**Calculated elastic constant C12, mean nearest-neighbour distance, minimum optical phonon frequency and elastic constant C44 of crystals that contain palladium**

I calculated the elastic constant C12, mean nearest-neighbour distance, minimum optical phonon frequency and elastic constant C44 of 12 crystals that contain palladium with MACE-MPA-0, using MACE, and collect the results in the table below.

| crystal | structure | C12 (GPa) | mean nearest-neighbour distance (Å) | min. optical phonon at Γ (cm⁻¹) | C44 (GPa) |
|---|---|---|---|---|---|
| NiPdSi | P3m1 | 161.3 | 2.35 | 109 | 49.21 |
| Pd2Si | antifluorite | 104.1 | 2.48 | 174 | 41.29 |
| CoNiPd | P3m1 | 139.2 | 2.51 | 99 | 82.42 |
| MnNi6Pd | P4/mmm | 148.7 | 2.53 | 129 | 118.08 |
| Ni4CuPdSn2 | R-3m | 126.9 | 2.56 | 72 | 29.22 |
| PdSnSe | P2_13 | 52.0 | 2.64 | 65 | 24.49 |
| Ni3Pd3Sb2 | I-4m2 | 111.8 | 2.68 | 56 | 60.16 |
| FePd2Rh | Heusler | 203.1 | 2.69 | 120 | 95.26 |
| Fe3Co2Pd7 | P-4m2 | 146.0 | 2.69 | 82 | 108.54 |
| FePd | NiAs type | 142.6 | 2.69 | 64 | 53.16 |
| Ga3In5Pd4 | P-43m | 61.5 | 2.72 | 54 | 18.54 |
| AgAuPd2Sn2 | P3m1 | 97.2 | 2.83 | 50 | 9.77 |

Of the crystals in the table, MnNi6Pd has the highest elastic constant C44, 118.08 GPa, and AgAuPd2Sn2 has the lowest, 9.77 GPa. The elastic constant C44 and the elastic constant C12 broadly go together in this table. A higher elastic constant C44 usually comes with a higher elastic constant C12.

This does not hold for CoNiPd and NiPdSi. Although CoNiPd has the higher elastic constant C44 (82.42 GPa against 49.21 GPa), its elastic constant C12 (139.2 GPa) is lower than that of NiPdSi (161.3 GPa). A further exception is found for MnNi6Pd and FePd2Rh: MnNi6Pd has the higher elastic constant C44 (118.08 GPa against 95.26 GPa), yet its elastic constant C12 of 148.7 GPa is lower than the 203.1 GPa of FePd2Rh. I find a mean elastic constant C44 of 21.16 GPa for the 3 crystals that contain tin, and of 69.63 GPa for the rest.